### Crystals of space group I-4m2 compared by elastic constant C33, density and elastic constant C13

Below are elastic constant C33, density and elastic constant C13 of 10 crystals of space group I-4m2, calculated with r2SCAN using VASP.

| crystal | C33 (GPa) | density (g/cm³) | C13 (GPa) |
|---|---|---|---|
| LaNbGe2O8 | 407.8 | 5.49 | 121 |
| AlGa2N3 | 288.6 | 5.20 | 160 |
| Ga2BAsP2 | 186.1 | 4.44 | 64 |
| Al2GaP3 | 138.6 | 2.94 | 66 |
| AlGa2As3 | 116.7 | 4.74 | 52 |
| GaIn2AsP2 | 106.7 | 4.90 | 53 |
| Mg3Be2Se4S | 100.7 | 3.37 | 50 |
| AlGa2Sb3 | 86.7 | 5.05 | 39 |
| GaIn2Sb2P | 83.1 | 5.33 | 41 |
| Mg3Hg2Se5 | 59.3 | 5.24 | 44 |

Here the density and the elastic constant C33 look unrelated. LaNbGe2O8 has the highest density (5.49 g/cm³), Al2GaP3 the lowest (2.94 g/cm³). With almost equal density (5.20 g/cm³ and 5.24 g/cm³), AlGa2N3 and Mg3Hg2Se5 still differ clearly in elastic constant C33 (288.6 GPa and 59.3 GPa).